Data set: lattice parameter b and lattice parameter c of crystals of space group Cmm2 that contain oxygen

This table lists the lattice parameter b and lattice parameter c of 16 crystals of space group Cmm2 that contain oxygen. We calculate all values with LDA in VASP.

```
crystal	b (Å)	c (Å)
WTeSe3O3	9.520	5.504
TaNb2WO8	6.959	5.712
TaNbMo2O8	6.888	5.624
LuHf2NbO8	6.831	6.371
ScHf2NbO8	6.751	6.283
Hf2TaIrO8	6.722	6.202
Hf2NbIrO8	6.719	6.194
Hf2TiNbO8	6.697	6.182
Hf2NbVO8	6.661	6.166
Hf2VIrO8	6.650	6.040
TaIr2WO8	6.587	6.148
NbIrRu2O8	6.537	6.049
IrRu2MoO8	6.524	5.982
TiIrRu2O8	6.387	6.068
VIrRu2O8	6.379	5.968
SiGeSn2O8	6.366	5.997
```

Across these crystals, the lattice parameter b and the lattice parameter c do not relate in any obvious pattern. SiGeSn2O8 shows the smallest lattice parameter b (6.366 Å), while WTeSe3O3 shows the largest (9.520 Å).